Crystals of space group P4/mmm: minimum optical phonon frequency, Young's modulus and elastic constant C44

Listed: 10 crystals of space group P4/mmm, with their minimum optical phonon frequency, Young's modulus and elastic constant C44 from LDA calculations in the unnamed code.

| crystal | min. optical phonon at Γ (cm⁻¹) | Young's modulus (GPa) | C44 (GPa) |
|---|---|---|---|
| Mn6NiIrN2 | −93 | 474 | 141.6 |
| Mn2FeNi | −68 | 460 | 238.7 |
| Ba2TiRuO6 | 108 | 297 | 116.9 |
| TiInN2 | 71 | 291 | 99.4 |
| ZnCo6GeC2 | 94 | 286 | 76.0 |
| Mn4Co3Ni | 114 | 271 | 137.7 |
| Ca2TiRuO6 | −201 | 248 | 66.8 |
| TiRuPb2O6 | −52 | 237 | 81.7 |
| Sr2TiBiO6 | −309 | 202 | 56.9 |
| TlAg | 82 | 12 | 4.0 |

There is no clear relation between the minimum optical phonon frequency and the elastic constant C44 of these crystals. Imaginary phonon frequencies appear in the table as negative values. A structure with such a frequency is not stable in the form computed.